Table of minimum direct gap, ionisation energy and electron affinity for films that contain cadmium

For 9 films that contain cadmium, the table gives the minimum direct gap, ionisation energy and electron affinity as calculated with PBE in VASP 6.6.1. Relaxation of the crystal structures had been done with PBEsol before the present calculations.

| crystal | crystal structure | film | minimum direct gap (eV) | ionisation energy (eV) | electron affinity (eV) |
|---|---|---|---|---|---|
| CdSO4(100) | Pmn2_1 | 16.3 Å | 3.427 | 7.62 | 4.59 |
| Mg2Zn2CdS5(11-20) | R3m | 7.9 Å | 2.563 | 6.09 | 3.54 |
| ZnCdTe2(11-20) | – | 9 Å, Te at the surface | 1.642 | 5.23 | 3.59 |
| Cd5TeSeS3(11-20) | R3m | 8.5 Å | 1.447 | 5.62 | 4.17 |
| ZnCd3HgTe5(010) | Cm | 9.1 Å | 1.321 | 5.15 | 3.83 |
| CdGeP2(110) | I-42d | 4.0 Å | 1.283 | 5.62 | 4.35 |
| Cd2Pb3Te5(100) | C2/m | 12.8 Å | 1.008 | 4.82 | 4.13 |
| HgCdTe2(11-20) | – | 9 Å, Te at the surface | 0.977 | 5.05 | 4.07 |
| CdHg2Te3(010) | Imm2 | 20.7 Å | 0.374 | 4.96 | 4.58 |

In most cases, where the minimum direct gap is larger, the ionisation energy is higher too. Compare ZnCdTe2(11-20) and CdGeP2(110): the first has the larger minimum direct gap, 1.642 eV against 1.283 eV, but its ionisation energy is lower, 5.23 eV against 5.62 eV.